# Density and volume per atom for a set of crystals that contain silicon

This table gathers calculated values of density and volume per atom for 9 crystals that contain silicon. The calculations used PBE and were run in the unnamed plane-wave code. We list the mean atomic mass for reference. It follows from the formula.

| crystal | structure | density (g/cm³) | volume per atom (Å³) | mean atomic mass (u) |
|---|---|---|---|---|
| AlSi2B4 | P6/mmm | 1.9 | 16.1 | 18.06 |
| K2SiB2 | Cmmm | 1.9 | 22.3 | 25.58 |
| Si7N | P6_3mc | 2.5 | 17.2 | 26.33 |
| NiSi3 | Fm-3m | 4.5 | 13.3 | 35.74 |
| Si4Ge | I4_1/a | 2.9 | 21.0 | 36.99 |
| Si3As2 | R-3m | 4.2 | 18.6 | 46.82 |
| Si4Se3 | R3 | 3.4 | 24.4 | 49.89 |
| SiSe3 | P6_3/m | 3.5 | 31.6 | 66.25 |
| SiSnTeSe3 | P-6m2 | 3.6 | 39.1 | 85.22 |

As a general tendency, the mean atomic mass is higher in crystals whose volume per atom is larger. The trend does not hold for K2SiB2 and NiSi3. Although K2SiB2 has the larger volume per atom (22.3 Å³ versus 13.3 Å³), its mean atomic mass of 25.58 u is lower than the 35.74 u of NiSi3. The 3 crystals that contain selenium have a mean volume per atom of 31.7 Å³, compared with 18.1 Å³ for the rest. The volume per atom is largest for SiSnTeSe3 (39.1 Å³) and smallest for NiSi3 (13.3 Å³).